Crystals that contain barium: band gap, density, formation energy and effective hole mass

Calculations with PBEsol in VASP 6.6.1 give the band gap, density, formation energy and effective hole mass of the 12 crystals that contain barium shown in the table.

```
crystal            structure  band gap (eV)  density (g/cm³)  formation energy (eV/atom)  hole mass (mₑ)
BaCaScTaO6             F-43m           3.09            6.233                       -3.25             1.3
Ba3SrZr2O8              Amm2           3.04            5.910                       -3.22             1.7
BaSrHfSnO6            P4/mmm           1.93            7.405                       -2.92             1.6
Ba3Nb2PbO9          P6_3/mmc           2.62            6.335                       -2.71             1.0
BaAlAsO3F2             P-62c           2.31            4.805                       -2.53             5.4
BaTiSO2               P4/mmm           0.49            5.203                       -2.47             0.6
BaGeO3              P6_3/mmc           3.57            6.105                       -2.29             2.3
Ba2SeSO6                  Pm           3.69            4.860                       -2.16             2.7
BaHfS3      cubic perovskite           0.54            5.675                       -1.88             0.6
BaCdC2O6                R-3m           2.67            4.535                       -1.85             1.9
Ba2S3                 I4_1md           1.49            4.470                       -1.72             1.1
BaHg2Si2S7                Pc           1.86            4.196                       -0.72             1.8
```

A higher density tends to go with a lower formation energy. BaHfS3 departs from this: its density is higher than that of BaAlAsO3F2 (5.675 g/cm³ against 4.805 g/cm³), yet its formation energy is higher (-1.88 eV/atom against -2.53 eV/atom). The density averages 4.881 g/cm³ among the 5 crystals that contain sulfur and 5.904 g/cm³ among the rest. Of the crystals listed, BaSrHfSnO6 has the highest density (7.405 g/cm³) and BaHg2Si2S7 the lowest density (4.196 g/cm³).